This table gives the net spin moment per atom outside the frozen 4f shells, formation energy and volume per atom of 18 crystals that contain thulium. The values come from PBE calculations run in VASP. The mean atomic mass follows directly from the formula of each crystal.

| crystal | structure | net moment per atom, without frozen 4f (μB) | mean atomic mass (u) | formation energy (eV/atom) | volume per atom (Å³) |
|---|---|---|---|---|---|
| Tm2MnSeS3 | Cmc2_1 | 0.00 | 81 | −1.830 | 21.6 |
| BaTm2NiSe5 | I4/mcm | 0.00 | 103 | −1.710 | 24.3 |
| TmNiSi | P2_13 | 0.00 | 85 | −0.746 | 17.7 |
| Tm4Zr5Fe2As4 | P4/mbm | 0.03 | 103 | −0.691 | 20.3 |
| TmAl3Ni2 | P6/mmm | 0.00 | 61 | −0.659 | 15.6 |
| Tm2MnGe3 | C2/m | 0.00 | 102 | −0.547 | 20.0 |
| TmVSi3 | P6_3/mmc | 0.00 | 61 | −0.503 | 16.6 |
| TmCo3As3 | Pnma | 0.00 | 81 | −0.474 | 16.3 |
| TmMn4B4 | P4_2/n | 0.50 | 48 | −0.452 | 10.6 |
| TmAl6Fe6 | Immm | 0.77 | 51 | −0.390 | 14.0 |
| Ho2TmAl8Fe3 | Immm | 0.36 | 63 | −0.378 | 17.6 |
| Tm5Co2Bi | I4/mcm | 0.00 | 146 | −0.372 | 24.2 |
| Tm3Co6Sn5 | Immm | 0.00 | 104 | −0.327 | 18.1 |
| Tm2YFe13B2 | P6/mmm | 1.38 | 65 | −0.180 | 13.2 |
| Tm4CrSi | P4/mcc | 0.00 | 126 | −0.125 | 24.5 |
| Tm5Cr2Si2 | Cmce | 0.00 | 112 | −0.117 | 23.1 |
| Tm2V6Mn2Fe9 | R-3m | 0.43 | 66 | −0.030 | 13.4 |
| TmFe4C4 | P4_2/nmc | 0.00 | 49 | 0.108 | 8.9 |

Crystals with a larger volume per atom mostly have a higher mean atomic mass as well. This is a tendency, and exceptions occur. TmVSi3 and Tm2V6Mn2Fe9 form an exception. The volume per atom of TmVSi3 is 16.6 Å³, against 13.4 Å³ for Tm2V6Mn2Fe9. The mean atomic mass of TmVSi3 is 61 u, which is lower than the 66 u of Tm2V6Mn2Fe9.

The volume per atom is almost equal for BaTm2NiSe5 (24.3 Å³) and Tm5Co2Bi (24.2 Å³). The mean atomic mass is 103 u for BaTm2NiSe5 and 146 u for Tm5Co2Bi. The 6 crystals that contain iron have a mean volume per atom of 14.6 Å³. The other crystals have a mean of 19.4 Å³. The largest volume per atom in the table belongs to Tm4CrSi, at 24.5 Å³. The smallest belongs to TmFe4C4, at 8.9 Å³.